**A table of work function, surface energy and mean nearest-neighbour distance for films with (10-10) faces**

This table gives calculated values of work function, surface energy and mean nearest-neighbour distance for 7 films with (10-10) faces. The calculations were done with PBE in the unnamed code.

| crystal | crystal structure | film | work function (eV) | surface energy (J/m²) | mean nearest-neighbour distance (Å) |
|---|---|---|---|---|---|
| CoPdO2(10-10) | R-3m | 5.0 Å | 5.7 | 1.431 | 1.87 |
| NiPdSi(10-10) | P-62m | 10.6 Å | 4.7 | 1.710 | 2.35 |
| Ta2NbC3(10-10) | P-3m1 | 5.5 Å | 4.3 | 3.237 | 2.05 |
| PtSb2(10-10) | P-3m1 | 10.4 Å | 4.4 | 0.621 | 2.65 |
| AuSn(10-10) | NiAs type | 3.8 Å | 4.3 | 0.433 | 2.79 |
| PdTe2(10-10) | CdI2 type | 10.6 Å | 4.8 | 0.321 | 2.68 |
| TaCo2(10-10) | P6_3/mmc | 4.1 Å | 4.1 | 2.779 | 2.42 |

Of the crystals in the table, AuSn(10-10) has the largest mean nearest-neighbour distance, at 2.79 Å, and CoPdO2(10-10) has the smallest, at 1.87 Å. There is a tendency here: the higher the surface energy, the smaller the mean nearest-neighbour distance. It does not hold for every pair. Compare TaCo2(10-10) with CoPdO2(10-10). Although TaCo2(10-10) has the higher surface energy of the two (2.779 J/m² and 1.431 J/m²), its mean nearest-neighbour distance of 2.42 Å is larger than the 1.87 Å of CoPdO2(10-10).